This table gives the mean nearest-neighbour distance and density for 13 crystals of two elements. The values come from calculations with AM05, done in VASP 6.6.1.

| crystal | mean nearest-neighbour distance (Å) | density (g/cm³) |
|---|---|---|
| ScAg (CsCl type) | 2.93 | 6.5 |
| LiHg (CsCl type) | 2.84 | 9.8 |
| Al3Cu (Cmmm) | 2.72 | 4.1 |
| ThGa2 (I4_1/amd) | 2.69 | 9.6 |
| ZnTe (P6_3mc) | 2.63 | 5.7 |
| Zn2Si (antifluorite) | 2.52 | 5.4 |
| FeRu (CsCl type) | 2.52 | 10.6 |
| Cu2Si (P-62m) | 2.46 | 7.2 |
| SiGe (Cm) | 2.38 | 3.9 |
| Si7Sn (Pm) | 2.38 | 3.0 |
| NiSi (P2_13) | 2.33 | 6.5 |
| ZrC (P6_3mc) | 2.18 | 5.9 |
| Ag2O (Pn-3m) | 2.04 | 7.3 |

The mean nearest-neighbour distance ranges from 2.04 Å for Ag2O to 2.93 Å for ScAg. No clear link between the mean nearest-neighbour distance and the density can be seen here. Al3Cu and ThGa2 are close in mean nearest-neighbour distance (2.72 Å, 2.69 Å). They differ clearly in density (4.1 g/cm³, 9.6 g/cm³).